The table lists the change in volume per atom and distance to the site's neighbours of 11 point defects in crystals that contain lead, calculated with PBEsol in GPAW 26.7.0.

```
crystal,crystal structure,defect,change in volume (%),mean distance to neighbours (Å)
PbSnS2,Pmmm,"Cl-doped, cell of 24 atoms",1.655,3.038
Ge3Pb,P6_3mc,"In-doped, cell of 32 atoms",-0.925,2.588
PbSe,I4/mmm,"12.5% Au, +1% biaxial strain in the (001) plane",-2.870,2.993
PbTiO3,P4mm,16.7% H,-3.246,2.026
SiPbC2,P3m1,16.7% Ga,1.811,2.073
TlPbPS4,Pnma,"Sn-doped, cell of 28 atoms",1.431,2.395
Ba2PbO4,I4/mmm,12.5% Cl,16.156,2.685
SiPbS3,R3c,12.5% Bi,0.522,2.571
Pb4Te3Se,P4/mmm,16.7% Sb,-1.006,3.185
TlPbI3,Cmcm,5.56% Se,-1.577,2.953
Li4PbSe2I2,P4/mmm,12.5% Sb,1.425,2.671
```

In this set of crystals, change in volume per atom and distance to the site's neighbours appear to be unrelated. Ba2PbO4 with 12.5% Cl has the largest change in volume per atom in the table (16.156 %). The smallest change in volume per atom is found for PbTiO3 with 16.7% H (−3.246 %).